For 12 crystals that contain magnesium, the minimum direct gaps were calculated with VASP 6.6.1 at the optB86b-vdW level and are given in the table. The geometries were taken from earlier relaxations with PBEsol. The mean atomic mass depends only on the formula and is therefore not a calculated result.

| crystal | minimum direct gap (eV) | mean atomic mass (u) |
|---|---|---|
| MgZnPb3Te5 (Cm) | 0.56 | 134.9 |
| MgZnCd3Te5 (Cm) | 1.02 | 106.5 |
| Mg2Cd2Te3Se (C2) | 1.42 | 91.9 |
| MgSnP2 (I-42d) | 1.31 | 51.2 |
| MgCu2SnS4 (I-4) | 0.36 | 49.8 |
| Mg2SnS3 (Immm) | 1.15 | 43.9 |
| Mg2SeS (Pmmn) | 2.07 | 39.9 |
| MgZn2O3 (P3m1) | 1.34 | 33.8 |
| Mg5Sn2O7 (C2/m) | 1.38 | 33.6 |
| Mg2SnO4 (P-3m1) | 2.10 | 33.0 |
| Mg5Cd2O7 (C2/m) | 2.53 | 32.7 |
| Mg2SiO4 (P-3m1) | 4.84 | 20.1 |

There is a tendency for the mean atomic mass to be lower in crystals whose minimum direct gap is larger. One exception is Mg2Cd2Te3Se. Its minimum direct gap is larger than that of Mg2SnS3 (1.42 eV against 1.15 eV), but its mean atomic mass, 91.9 u, is higher than that of Mg2SnS3, 43.9 u. The minimum direct gap is largest for Mg2SiO4 (4.84 eV) and smallest for MgCu2SnS4 (0.36 eV). For the 5 crystals that contain oxygen, the mean minimum direct gap is 2.44 eV. The rest have a mean of 1.13 eV.